## Ionisation energy and electron affinity of films with (001) faces

Calculated values (r2SCAN, GPAW 26.7.0) of the ionisation energy and electron affinity are listed for 15 films with (001) faces. The crystal structures were relaxed beforehand with PBE.

| crystal | crystal structure | film | ionisation energy (eV) | electron affinity (eV) |
|---|---|---|---|---|
| Rb5H4Cl(001) | I4/mmm | 9.3 Å | 3.69 | 0.567 |
| Si(001) | diamond | 13.7 Å, H-capped | 5.08 | 3.834 |
| NaBr(001) | rock salt | 9.1 Å | 6.73 | 1.710 |
| YAs(001) | rock salt | 5.8 Å | 4.04 | 3.920 |
| ScN(001) | rock salt | 4.5 Å | 3.51 | 2.591 |
| AgBr(001) | rock salt | 11.7 Å | 5.78 | 4.294 |
| HfCdO3(001) | C2/m | 14.1 Å | 6.41 | 3.331 |
| KF(001) | rock salt | 8.1 Å | 6.36 | 0.424 |
| CdO(001) | rock salt | 21.5 Å | 5.02 | 4.963 |
| GeSn(001) | Pmma | 6.3 Å, H-capped | 5.12 | 4.291 |
| SiO2(001) | P4_12_12 | 12.4 Å | 8.44 | 4.127 |
| CsGaS2(001) | C2/c | 16.6 Å | 5.48 | 2.380 |
| CdSe2(001) | Pa-3 | 13.5 Å | 5.24 | 4.241 |
| PdSe2(001) | Pa-3 | 6.3 Å | 5.31 | 5.225 |
| Ge(001) | diamond | 13.0 Å, H-capped | 4.80 | 3.817 |

Of all entries, PdSe2(001) has the largest electron affinity and KF(001) the smallest: 5.225 eV and 0.424 eV. No clear link between electron affinity and ionisation energy is visible here.